Table of effective electron mass and band gap for crystals of space group Cmm2

My calculations with r2SCAN in VASP gave the effective electron mass and band gap of the 12 crystals of space group Cmm2 shown in the table.

```json
[
  {"crystal": "AlIn3Sb2P2", "electron mass (mₑ)": 0.1, "band gap (eV)": 0.44},
  {"crystal": "AlIn3As2P2", "electron mass (mₑ)": 0.1, "band gap (eV)": 1.12},
  {"crystal": "Zn3CdTe2Se2", "electron mass (mₑ)": 0.1, "band gap (eV)": 1.23},
  {"crystal": "In5CuSe4S4", "electron mass (mₑ)": 0.1, "band gap (eV)": 0.45},
  {"crystal": "Mg3Zn3Cd2Se8", "electron mass (mₑ)": 0.2, "band gap (eV)": 2.06},
  {"crystal": "Mg3Zn3Cd2S8", "electron mass (mₑ)": 0.2, "band gap (eV)": 2.75},
  {"crystal": "Si5GeSn2", "electron mass (mₑ)": 0.3, "band gap (eV)": 0.39},
  {"crystal": "Mg2TaSb3O12", "electron mass (mₑ)": 0.5, "band gap (eV)": 2.62},
  {"crystal": "MgCdB4H16", "electron mass (mₑ)": 0.6, "band gap (eV)": 5.04},
  {"crystal": "Hf2SiGeO8", "electron mass (mₑ)": 0.8, "band gap (eV)": 3.45},
  {"crystal": "TiGeSn2O8", "electron mass (mₑ)": 1.1, "band gap (eV)": 2.36},
  {"crystal": "Ba3Ti2SnO9", "electron mass (mₑ)": 1.2, "band gap (eV)": 2.85}
]
```

I found the largest band gap for MgCdB4H16, at 5.04 eV, while the smallest belongs to Si5GeSn2, at 0.39 eV. Crystals with a larger band gap mostly have a larger effective electron mass as well, though this is a tendency and not a strict rule. I noticed at least one case that does not fit. With 1.23 eV, the band gap of Zn3CdTe2Se2 is larger than the 0.39 eV of Si5GeSn2, but the effective electron mass of Zn3CdTe2Se2 is smaller, at 0.1 mₑ against 0.3 mₑ. If I only take the 3 crystals that contain indium, the mean band gap is 0.67 eV. The other crystals give a mean of 2.53 eV.